**Fermi velocity and density of states near the Fermi level for crystals of space group F-43m that contain silver**

Each row holds one of 6 crystals of space group F-43m that contain silver. The columns give the Fermi velocity and density of states near the Fermi level, calculated with LDA in FLEUR. The structures used here come from an earlier relaxation with PBEsol.

| crystal | mean Fermi velocity (×10⁵ m/s) | DOS within 0.2 eV of the Fermi level (states/eV per atom) |
|---|---|---|
| AlCuAgRh | 6.9 | 0.444 |
| Li2CdAg | 9.2 | 0.365 |
| Li2AgGe | 9.5 | 0.267 |
| Li2AgPb | 10.1 | 0.267 |
| InCu2Ag | 12.9 | 0.265 |
| Li2AgSn | 10.1 | 0.262 |

As a rule, a higher Fermi velocity comes with a lower density of states near the Fermi level. The trend is clear but not strict. InCu2Ag and Li2AgSn form an exception. The Fermi velocity of InCu2Ag is 12.9 ×10⁵ m/s, against 10.1 ×10⁵ m/s for Li2AgSn. The density of states near the Fermi level of InCu2Ag is 0.265 states/eV per atom, which is higher than the 0.262 states/eV per atom of Li2AgSn. InCu2Ag has the highest Fermi velocity, with 12.9 ×10⁵ m/s. AlCuAgRh has the lowest, with 6.9 ×10⁵ m/s.